Point defects in crystals that contain silicon: distance to the site's neighbours and change in volume per atom

For 11 point defects in crystals that contain silicon, the distance to the site's neighbours and change in volume per atom were calculated with PET-OMat-S in UPET and are given in the table.

```
crystal     crystal structure                      defect  mean distance to neighbours (Å)  change in volume (%)
Hf3Si2                 P4/mbm  Zr-doped, cell of 30 atoms                            2.789                   0.2
Pd2Si            antifluorite  As-doped, cell of 24 atoms                            2.545                   1.3
SiGe3Sn2N8                 Cm  Sb-doped, cell of 28 atoms                            2.113                   2.7
SiO2                 I4_1/amd                        5% N                            1.811                   0.6
Si11Ge3                  Imm2                     9.09% B                            2.147                  −5.8
Si3N4                   I-43d   C-doped, cell of 28 atoms                            1.822                   1.2
SiC               zinc blende  Ge-doped, cell of 32 atoms                            2.201                   5.2
Si3Ge3N8                 Imm2  In-doped, cell of 28 atoms                            2.159                   4.9
Li2MgSi                 P-43m   N-doped, cell of 32 atoms                            3.053                  −1.6
WSiC2                    P3m1                    12.5% In                            2.202                   1.7
Si7Sn                      Cm                    14.3% Ga                            2.511                   2.3
```

Ge-doped SiC has the largest change in volume per atom of the table, 5.2 %, and Si11Ge3 with 9.09% B the smallest, −5.8 %. The distance to the site's neighbours and the change in volume per atom do not appear to be related in any clear way here. A similar distance to the site's neighbours does not imply a similar change in volume per atom: Si11Ge3 with 9.09% B and In-doped Si3Ge3N8 have 2.147 Å and 2.159 Å but −5.8 % and 4.9 %.